Table of densities: crystals that contain oxygen

The densities below were calculated for 11 crystals that contain oxygen with PBE, using CP2K. The mean atomic mass is not a calculated result. It follows from the formula.

| crystal | structure | density (g/cm³) | mean atomic mass (u) |
|---|---|---|---|
| CO2 | Fd-3m | 2.3 | 15 |
| NaLiO | Pnma | 2.4 | 15 |
| TiO2 | P4_2/nmc | 4.3 | 27 |
| Li2InRhO4 | P-3m1 | 4.7 | 37 |
| Na4PtO4 | I4/m | 4.7 | 39 |
| LuScMn2O6 | P-3m1 | 6.0 | 43 |
| SrZrO3 | Imma | 5.2 | 45 |
| Sr3Ta2SnO9 | P4/mmm | 7.0 | 59 |
| HfSnO4 | P2_12_12 | 8.1 | 60 |
| BiSbO4 | C2/c | 7.9 | 66 |
| BaSrW2O6 | P4/mmm | 8.7 | 69 |

The density is highest for BaSrW2O6, at 8.7 g/cm³, and lowest for CO2, at 2.3 g/cm³. Crystals with a higher mean atomic mass mostly have a higher density as well. SrZrO3 and LuScMn2O6 break the pattern. The mean atomic mass of SrZrO3 is higher (45 u against 43 u), but its density is lower (5.2 g/cm³ against 6.0 g/cm³). More room per atom makes SrZrO3 the less dense crystal: 14.4 Å³, against 11.9 Å³ for LuScMn2O6. That more than offsets its heavier atoms. The 3 crystals that contain strontium have a mean density of 7.0 g/cm³. The others average 5.0 g/cm³.